Below, the mean nearest-neighbour distance, formation energy and density are listed for 10 crystals that contain niobium. These values were obtained from calculations with PBE in GPAW.

```
crystal     structure  mean nearest-neighbour distance (Å)  formation energy (eV/atom)  density (g/cm³)
TaNbBi2            Pc                                2.880                       0.411           12.386
Nb4W3Mo            Pm                                2.771                      -0.062           12.553
NaNbS2       P6_3/mmc                                2.588                      -1.258            4.145
TaNbP2            P-6                                2.449                      -0.452            7.665
NbCo2NiSi2     Pmn2_1                                2.357                      -0.523            7.235
TaNb5C5            Cm                                2.149                      -0.708            8.735
Na2TaNbO6         R-3                                2.080                      -2.572            5.681
TiNb3O8          C2/m                                2.027                      -2.657            5.400
NbWO4            Pmmm                                2.005                      -2.174            8.148
NbV3O10          Amm2                                1.722                      -2.286            3.170
```

The mean nearest-neighbour distance ranges from 1.722 Å for NbV3O10 to 2.880 Å for TaNbBi2. The formation energy and the mean nearest-neighbour distance broadly rise together: the crystals with a higher formation energy mostly have a larger mean nearest-neighbour distance. This does not hold for NbCo2NiSi2 and NaNbS2. The formation energy of NbCo2NiSi2 is higher (-0.523 eV/atom against -1.258 eV/atom), but its mean nearest-neighbour distance is smaller, at 2.357 Å against 2.588 Å. NbWO4 and Na2TaNbO6 also depart from the tendency. Of the two, the higher formation energy belongs to NbWO4 (-2.174 eV/atom versus -2.572 eV/atom), whereas the mean nearest-neighbour distance of NbWO4, 2.005 Å, is smaller than the 2.080 Å of Na2TaNbO6.